### Films that contain oxygen: electron affinity, ionisation energy and band gap

This table lists the electron affinity, ionisation energy and band gap of 8 films that contain oxygen. The values were calculated with HSE06@PBE in GPAW 26.7.0. The crystal structures had been relaxed with LDA before these calculations.

| crystal | crystal structure | film | electron affinity (eV) | ionisation energy (eV) | band gap (eV) |
|---|---|---|---|---|---|
| SrO(110) | rock salt | 3.6 Å | 1.19 | 4.4 | 3.18 |
| ZrHfO4(110) | I4_1/a | 3.5 Å | 1.61 | 7.1 | 5.52 |
| MgZn3O4(11-20) | P3m1 | 6.4 Å | 3.68 | 7.3 | 3.62 |
| Al2O3(0001) | R-3c | 10.8 Å | 1.28 | 7.7 | 6.39 |
| Ta2O5(110) | Cmmm | 3.7 Å | 3.18 | 7.9 | 4.74 |
| MgSiO3(11-20) | R-3 | 4.7 Å | 2.31 | 8.0 | 5.67 |
| In2Si2O7(110) | C2/m | 5.1 Å | 4.51 | 8.6 | 4.13 |
| GeO2(0001) | P3_121 | 5.6 Å | 5.42 | 9.3 | 3.92 |

The columns for electron affinity and ionisation energy show a trend. The ionisation energy mostly increases as the electron affinity increases. Comparing MgZn3O4(11-20) and MgSiO3(11-20) shows an exception. The electron affinity is larger for MgZn3O4(11-20) (3.68 eV) than for MgSiO3(11-20) (2.31 eV). The ionisation energy, however, is lower for MgZn3O4(11-20) (7.3 eV) than for MgSiO3(11-20) (8.0 eV).